# Defect formation energy and maximum gap near the Fermi level of point defects in crystals that contain gallium

For 18 point defects in crystals that contain gallium, PBEsol calculations in SIESTA yield the defect formation energy and maximum gap near the Fermi level shown in the table.

```
crystal     crystal structure                                               defect  defect formation energy (eV)  max. gap near the Fermi level (eV)
GaAlAs2                   R3m                     F interstitial, cell of 29 atoms                          -2.8                                 0.9
Sc2AlGa2N5               R-3m                  Sc-on-Al antisite, cell of 40 atoms                          -1.2                                 0.9
InGaZnO4                  R3m                  Ga-on-Zn antisite, cell of 28 atoms                          -0.1                                 1.3
AlGa2InP4               I-42m                    Li interstitial, cell of 33 atoms                           0.5                                 1.5
Al2GaInO6                  R3                    Li interstitial, cell of 41 atoms                           0.7                                 2.9
LiGaS2                 Pmn2_1  S vacancy (next to 1 Ga and 3 Li), cell of 31 atoms                           1.8                                 2.1
CsGaTe2                  C2/c           Te vacancy (site 5 of 5), cell of 31 atoms                           2.2                                 1.1
MgGaInO4                  R3m                    Mg interstitial, cell of 29 atoms                           2.6                                 1.8
GaP               zinc blende                          P vacancy, cell of 31 atoms                           2.7                                 0.9
AlGa3P4                 P-43m                   P-on-Ga antisite, cell of 32 atoms                           2.7                                 0.6
Ga2SeS                      –                  Se vacancy, sheet, cell of 31 atoms                           2.7                                 1.2
GaN                  wurtzite                     H interstitial, cell of 37 atoms                           2.9                                 1.9
Ga3As2P                  Imm2                     P interstitial, cell of 31 atoms                           3.3                                 0.4
Ga3SbAsP                 Imm2                    Sb interstitial, cell of 31 atoms                           3.3                                 0.3
AlGa2P3                  Imm2                    Ga interstitial, cell of 31 atoms                           3.5                                 1.1
Ga3AlAs4                  R3m                         Al vacancy, cell of 31 atoms                           3.6                                 0.5
AlGaIn2O6                  Cm            O vacancy (site 4 of 6), cell of 29 atoms                           4.3                                 2.0
LaGaO3                   Imma                         La vacancy, cell of 29 atoms                          13.1                                 3.3
```

At 3.3 eV, the maximum gap near the Fermi level of the La vacancy in LaGaO3 is the largest in the set. The Sb interstitial in Ga3SbAsP has the smallest, 0.3 eV. The table shows no clear relation between the maximum gap near the Fermi level and the defect formation energy. The mean maximum gap near the Fermi level is 2.3 eV over the 5 crystals that contain oxygen and 1.0 eV over the others. The defects carry no charge. Their energies assume that atoms are exchanged with the pure elements.